**Results for crystals of space group P3m1: density and volume per atom**

This table holds calculated density and volume per atom for 13 crystals of space group P3m1. The calculations used PBE and were run in VASP. The mean atomic mass is fixed by the formula of each crystal, so it is not an output of the calculations.

| crystal | density (g/cm³) | volume per atom (Å³) | mean atomic mass (u) |
|---|---|---|---|
| B3As2N | 4.8 | 11.39 | 33 |
| Fe5Pt | 10.8 | 12.13 | 79 |
| Al4AsN3 | 3.6 | 13.05 | 28 |
| Ga2SnO4 | 5.8 | 13.19 | 46 |
| CaGaSiH | 3.3 | 17.26 | 35 |
| Mg5SnN2 | 3.2 | 17.27 | 34 |
| BaMnF2 | 5.0 | 19.09 | 58 |
| Cd3SO2 | 5.6 | 19.76 | 67 |
| Li4Zr3O | 3.3 | 19.94 | 40 |
| PdPtSe2 | 8.5 | 22.36 | 115 |
| Ge5Sn | 5.1 | 26.00 | 80 |
| Sn4AsSe | 6.4 | 27.19 | 105 |
| GeSn2 | 5.3 | 32.35 | 103 |

Where the mean atomic mass is higher, the density is mostly higher too. An exception to this is Ge5Sn. Its mean atomic mass (80 u) is higher than that of Ga2SnO4 (46 u), yet its density (5.1 g/cm³) is lower than the 5.8 g/cm³ of Ga2SnO4. More room per atom makes Ge5Sn the less dense crystal. With 26.00 Å³ against 13.19 Å³ for Ga2SnO4, the volume outweighs the heavier atoms of Ge5Sn.